# Computed effective hole mass, effective electron mass and band gap: crystals that contain sulfur

The table lists effective hole mass, effective electron mass and band gap for 19 crystals that contain sulfur, calculated with PBEsol in GPAW with local orbitals. These calculations use structures relaxed with r2SCAN.

```
crystal,structure,hole mass (mₑ),electron mass (mₑ),band gap (eV)
SiGeSn2Se4S4,C2,0.8,0.341,1.744
NaInS2,I-42d,0.6,0.298,1.950
Li2MgSnSe3S,Pc,0.6,0.311,1.970
Si3SnSe7S,P1,1.2,1.165,1.849
Hf2Pt2SeS7,Cm,0.5,0.420,0.489
Be2SeS,I-42d,0.6,0.239,3.682
TiGeSn2Se4S4,C2,0.8,0.814,0.952
ZnHgS2,Cm,0.2,0.063,0.407
CdS,P6_3mc,0.3,0.109,0.981
ZrGeSn2Se4S4,C2,1.3,0.746,1.242
Zn4SeS3,Pmm2,0.3,0.144,1.684
Zn2Cd2Se3S,Pm,0.2,0.084,0.814
InAsS4,I-4,0.9,0.920,1.844
MgZnHgS3,P3m1,0.3,0.115,0.753
Mg2Zn2SeS3,Pmm2,0.7,0.190,2.065
ZnS,P6_3mc,0.4,0.166,2.034
CaAgAuSiS4,C2,0.4,0.307,0.737
Mg2Cd2Te2SeS,Pmm2,0.3,0.133,1.023
Li2MgSnSe2S2,Pc,0.6,0.328,2.115
```

A larger effective hole mass mostly goes with a larger effective electron mass. This does not hold for Mg2Zn2SeS3 and Hf2Pt2SeS7. Although Mg2Zn2SeS3 has the larger effective hole mass (0.7 mₑ against 0.5 mₑ), its effective electron mass of 0.190 mₑ is smaller than the 0.420 mₑ of Hf2Pt2SeS7. Averaged over the 6 crystals that contain tin, the effective electron mass is 0.618 mₑ. For the rest it is 0.245 mₑ. With 1.165 mₑ, Si3SnSe7S tops the table in effective electron mass. At the bottom is ZnHgS2, with 0.063 mₑ.